Table of bulk modulus and estimated Vickers hardness for elemental crystals

Recorded below are the bulk modulus and estimated Vickers hardness of 8 elemental crystals. Every value was calculated with LDA using GPAW.

```
crystal       bulk modulus (GPa)  estimated Vickers hardness (GPa)
Ge (I4/mmm)                   67                                 6
C (I4/mmm)                   434                                66
Si (I4/mmm)                   88                                 7
Si (Cmcm)                     84                                 7
Si (Ia-3)                     92                                10
Si (diamond)                  97                                10
C (diamond)                  472                                83
Si (R-3)                      89                                10
```

The highest bulk modulus belongs to C (diamond) (472 GPa) and the lowest to Ge (67 GPa). The bulk modulus and the estimated Vickers hardness broadly go together: crystals whose bulk modulus is higher mostly have a higher estimated Vickers hardness.